**Computed distance to the site's neighbours and change in volume per atom for a set of point defects in crystals that contain selenium**

The following table collects distance to the site's neighbours and change in volume per atom for 9 point defects in crystals that contain selenium. These are calculated values, obtained with PBEsol using VASP.

```
crystal,crystal structure,defect,mean distance to neighbours (Å),change in volume (%)
VTl3Se4,I-43m,12.5% As,2.3701,-2.9
Mg2HgSeS2,P3m1,"Sb-doped, cell of 24 atoms",2.7073,1.0
Sn3Te2Se,P-3m1,"P-doped, cell of 24 atoms",2.8567,-1.7
InAgSe2,I-42d,12.5% Ge,2.5295,-0.6
ZnHgSe2,R3m,"Ga-doped, −1% biaxial strain in the (0001) plane, cell of 28 atoms",2.4377,-0.4
Cd2TeSe,R3m,25% N,2.1769,-7.8
GeSn2Te2Se,P3m1,"In-doped, cell of 24 atoms",3.1270,-1.1
LiAsSe2,C2/m,"P-doped, cell of 32 atoms",2.3506,-0.5
Zn3Se2S,P3m1,"As-doped, cell of 24 atoms",2.3945,1.1
```

The change in volume per atom and the distance to the site's neighbours seem to vary independently of each other in this table. Among the crystals in the table, In-doped GeSn2Te2Se has the largest distance to the site's neighbours (3.1270 Å), and Cd2TeSe with 25% N has the smallest distance to the site's neighbours (2.1769 Å).